This record gives calculated density of states near the Fermi level, density and volume per atom for 7 crystals of space group R3m. The calculations were run in the unnamed code with LDA.

```
crystal   DOS within 0.2 eV of the Fermi level (states/eV per atom)  density (g/cm³)  volume per atom (Å³)
TaAsCl                                                          0.5              8.5                18.873
ZrWSiN                                                          0.6              9.6                13.728
ZrTaSiN                                                         0.4              9.2                14.106
AlGaBiAs                                                        0.1              6.0                26.448
ZrNbSiN                                                         0.4              6.6                14.181
SiGe2C                                                          0.1              4.8                15.867
ZrVSiN                                                          0.6              5.9                12.898
```

As a rule, where the density of states near the Fermi level was higher, the volume per atom was smaller. The trend did not hold for TaAsCl compared with ZrTaSiN. Although TaAsCl had the higher density of states near the Fermi level (0.5 states/eV per atom versus 0.4 states/eV per atom), its volume per atom (18.873 Å³) was larger than that of ZrTaSiN (14.106 Å³).